Here are 9 films that contain tin. For each one the table gives the minimum direct gap, surface energy and ionisation energy. These are calculated values, from r2SCAN runs in GPAW 26.7.0.

```
crystal            crystal structure    film  minimum direct gap (eV)  surface energy (J/m²)  ionisation energy (eV)
SnPb2Se3(100)                 I4/mmm   8.6 Å                    1.144                    0.2                   4.726
Cd2Sn3O8(110)                   C2/m  10.9 Å                    1.553                    1.2                   6.974
SnPbTeSe(11-20)                  R3m   8.8 Å                    1.199                    0.2                   4.694
Rb2SnCl6(111)                  Fm-3m  17.5 Å                    3.184                    0.1                   7.213
SnSeS(110)                      Imma  10.6 Å                    0.852                    0.3                   6.050
Ge2SnTe2Se(11-20)               P3m1   4.2 Å                    1.274                    0.2                   5.004
GeSnTe2(010)                      Cm   6.4 Å                    0.953                    0.3                   4.848
Ge3Sn2C(11-20)                  P3m1   3.9 Å                    0.724                    0.6                   4.725
Rb2SnBr6(111)                  Fm-3m  18.4 Å                    1.831                    0.1                   6.630
```

The minimum direct gap ranges from 0.724 eV for Ge3Sn2C(11-20) to 3.184 eV for Rb2SnCl6(111). On the whole, a crystal with a higher ionisation energy also has a larger minimum direct gap. This is a tendency, not a law. SnSeS(110) and SnPbTeSe(11-20) break the pattern. With 6.050 eV against 4.694 eV, SnSeS(110) has the higher ionisation energy. Its minimum direct gap of 0.852 eV is smaller than the 1.199 eV of SnPbTeSe(11-20).